## Computed mean nearest-neighbour distance and density for crystals of space group I4/mmm

The table holds 8 crystals of space group I4/mmm. It lists their mean nearest-neighbour distance and density. The chgnet package was used to compute these with CHGNet 0.3.0. The mean atomic mass does not come from the calculations. The formula fixes it.

| crystal | mean nearest-neighbour distance (Å) | density (g/cm³) | mean atomic mass (u) |
|---|---|---|---|
| W2MoN3 | 2.1387 | 13.238 | 84.28 |
| TaAl2 | 2.8452 | 7.767 | 78.30 |
| LaRu2P2 | 2.5215 | 7.490 | 80.60 |
| BaCo2As2 | 2.5516 | 6.752 | 81.01 |
| SrCo2As2 | 2.5218 | 6.368 | 71.07 |
| LaFe2Si2 | 2.4656 | 6.232 | 61.35 |
| CaCo2As2 | 2.4974 | 6.188 | 61.56 |
| BaAl4 | 2.8862 | 3.405 | 49.05 |

The density mostly grows with the mean atomic mass. A few crystals may break this pattern. Compare BaCo2As2 with TaAl2. The mean atomic mass is higher for BaCo2As2, at 81.01 u against 78.30 u. The density of BaCo2As2, 6.752 g/cm³, is nevertheless lower than that of TaAl2, 7.767 g/cm³. Density is mean atomic mass over volume per atom. The atoms of BaCo2As2 are heavier than those of TaAl2. But they take up more room, 19.923 Å³ against 16.741 Å³. The larger volume wins. Hence BaCo2As2 is the less dense crystal. W2MoN3 has the highest density in the table, at 13.238 g/cm³. BaAl4 has the lowest, at 3.405 g/cm³. Only one element differs along CaCo2As2 6.188 g/cm³, SrCo2As2 6.368 g/cm³, BaCo2As2 6.752 g/cm³. It moves down the periodic table within its group. The density goes up each time.